## Table of Poisson's ratio and mean nearest-neighbour distance for crystals that contain indium

The table lists the Poisson's ratio and mean nearest-neighbour distance of 14 crystals that contain indium, as calculated with SevenNet-l3i5+D3(BJ) in SevenNet.

```
crystal       structure  Poisson's ratio  mean nearest-neighbour distance (Å)
GaIn4BN6             P3            0.317                                1.874
AlInO3              R3c            0.264                                1.938
Sc2GaInO6            R3            0.328                                2.031
ScZnInO4            R3m            0.346                                2.040
ScGaIn2O6         P-6m2            0.326                                2.046
Sc4InN5            C2/m            0.246                                2.231
Al3In2P5            R3m            0.292                                2.401
GaInSeS              Pm            0.329                                2.483
AlGa2InSbAs3         Cm            0.318                                2.513
GaIn3Se3S            Pm            0.324                                2.534
Ga3In2SbAs4         R3m            0.327                                2.537
In4TeSe2S          P3m1            0.330                                2.676
In2TeSe          P6_3mc            0.340                                2.761
In6Te5S              Cm            0.307                                2.808
```

No clear relation between the mean nearest-neighbour distance and the Poisson's ratio is apparent in this table. With 0.346, the Poisson's ratio of ScZnInO4 is the highest in the table. That of Sc4InN5, 0.246, is the lowest.

These results do not indicate whether every crystal listed can be made, and some of the crystals exist only on paper.